Point defects in crystals that contain carbon and their distance to the site's neighbours and change in volume per atom

For 13 point defects in crystals that contain carbon, the distance to the site's neighbours and change in volume per atom were calculated with rev-vdW-DF2, using CP2K, and the results are collected in the following table.

| crystal | crystal structure | defect | mean distance to neighbours (Å) | change in volume (%) |
|---|---|---|---|---|
| LaBC | I4mm | Lu-doped, cell of 24 atoms | 2.735 | −2.554 |
| HfTaC2 | R-3m | 25% W | 2.216 | −1.028 |
| NbC | rock salt | 12.5% N | 2.294 | −0.368 |
| NbGeC2 | P3m1 | 25% Ta | 2.064 | −0.294 |
| GeSiC2 | Amm2 | Bi-doped, cell of 32 atoms | 2.075 | −0.116 |
| NbWCN | P3m1 | 11.1% Ta | 2.229 | −0.107 |
| Si3C | P-4m2 | As-doped, +1.2% biaxial strain in the (001) plane, cell of 32 atoms | 2.349 | −0.094 |
| Hf2Ta3C5 | R-3m | 6.67% O | 2.364 | 0.203 |
| C | R-3m | B-doped, cell of 32 atoms | 1.490 | 0.680 |
| Si5Ge3Sn3C5 | Pm | 20% B | 1.923 | 1.500 |
| TiNbAlC | P-3m1 | 25% Hf | 2.221 | 2.156 |
| SiC | P6_3mc | Sb-doped, cell of 32 atoms | 2.089 | 3.294 |
| HfTi4CN4 | R3m | 25% Se | 2.667 | 14.634 |

Knowing the change in volume per atom of a crystal in this table does not allow a reliable estimate of its distance to the site's neighbours. Of the crystals listed, HfTi4CN4 with 25% Se has the largest change in volume per atom, 14.634 %, and Lu-doped LaBC the smallest, −2.554 %.